### Calculated net spin moment per atom outside the frozen 4f shells and formation energy for crystals of four elements

Below you'll find net spin moment per atom outside the frozen 4f shells and formation energy of 8 crystals of four elements, as calculated with PBE in VASP 6.6.1. Mean atomic masses are taken from the formulas rather than calculated.

```
crystal,"net moment per atom, without frozen 4f (μB)",mean atomic mass (u),formation energy (eV/atom)
Sm2Mn6Fe11C3 (R-3m),1.4,58,-0.025
Er2TmMn13B2 (Cmmm),0.0,69,-0.041
TbEr2Co13C2 (P6/mmm),0.7,71,-0.148
Tb2Mn3Ni9As7 (P-6),0.4,73,-0.556
Er4Ga8Co3Sn8 (P4/mmm),0.0,102,-0.297
Sm2InCo2Sn3 (Cmcm),0.0,111,-0.434
Dy2FeSbAs (Cmcm),0.0,116,-0.829
Tm2VIr5C2 (P4/mbm),0.0,137,-0.201
```

By and large, the formation energy is lower for crystals whose mean atomic mass is higher. Against the tendency, Tm2VIr5C2 and Tb2Mn3Ni9As7 stand the other way round in formation energy: Tm2VIr5C2 has the higher mean atomic mass (137 u vs. 73 u), but a formation energy of −0.201 eV/atom, which is higher than −0.556 eV/atom. The 3 crystals that contain carbon have a mean formation energy of −0.125 eV/atom, the others one of −0.431 eV/atom.